The outward shift of the neighbours and maximum shift of a host atom given here for 7 chlorine vacancies are calculated values (PBEsol, VASP).

```
crystal   crystal structure                                             defect  mean outward shift of neighbours (Å)  max. shift of a host atom (Å)
Sc4CCl4O                  –  Cl vacancy (site 1 of 2), sheet, cell of 19 atoms                                 0.054                           0.06
KNa4Cl5                Immm         Cl vacancy (site 3 of 3), cell of 29 atoms                                -0.007                           0.19
AlCl3                     –                Cl vacancy, sheet, cell of 31 atoms                                -0.013                           0.25
RbCl              rock salt                       Cl vacancy, cell of 31 atoms                                 0.034                           0.03
Na3ClO                Pm-3m                       Cl vacancy, cell of 39 atoms                                 0.037                           0.04
BiSeCl                 Pnma                       Cl vacancy, cell of 23 atoms                                -0.146                           0.32
BaCl2                  Pnma         Cl vacancy (3-fold site), cell of 23 atoms                                 0.028                           0.05
```

The maximum shift of a host atom ranges from 0.03 Å for the Cl vacancy in RbCl to 0.32 Å for the Cl vacancy in BiSeCl. A larger outward shift of the neighbours is mostly accompanied by a smaller maximum shift of a host atom in this table. Although the outward shift of the neighbours of the Cl vacancy in Sc4CCl4O (0.054 Å) is larger than that of the Cl vacancy in RbCl (0.034 Å), the maximum shift of a host atom of the Cl vacancy in Sc4CCl4O (0.06 Å) is larger than that of the Cl vacancy in RbCl (0.03 Å).